Calculated with PBEsol in VASP 6.6.1, the formation energy and volume per atom of 13 crystals of three elements are collected in the table below.

| crystal | formation energy (eV/atom) | volume per atom (Å³) |
|---|---|---|
| CuAgSn2 (Pmm2) | 0.129 | 20.834 |
| AgAuI2 (P3m1) | −0.190 | 32.886 |
| Ni12Sn3Sb (Pmm2) | −0.223 | 12.420 |
| Ta3CS2 (Amm2) | −0.425 | 15.229 |
| Sn5Se2S3 (R-3m) | −0.451 | 24.699 |
| VMoB4 (Pmmm) | −0.561 | 8.183 |
| SrV2As2 (P-3m1) | −0.567 | 20.276 |
| WMo7N8 (P3m1) | −0.615 | 9.866 |
| KPd2O3 (R-3m) | −0.880 | 16.403 |
| Gd2CuS4 (I4/mmm) | −1.421 | 19.659 |
| Zr5HfN8 (I-4) | −1.478 | 15.496 |
| CsTiBr3 (P6_3/mmc) | −1.555 | 29.902 |
| Si3SnO8 (Fmm2) | −2.455 | 20.059 |

Sorting by the formation energy leaves the volume per atom without a clear pattern. The formation energy ranges from −2.455 eV/atom for Si3SnO8 to 0.129 eV/atom for CuAgSn2.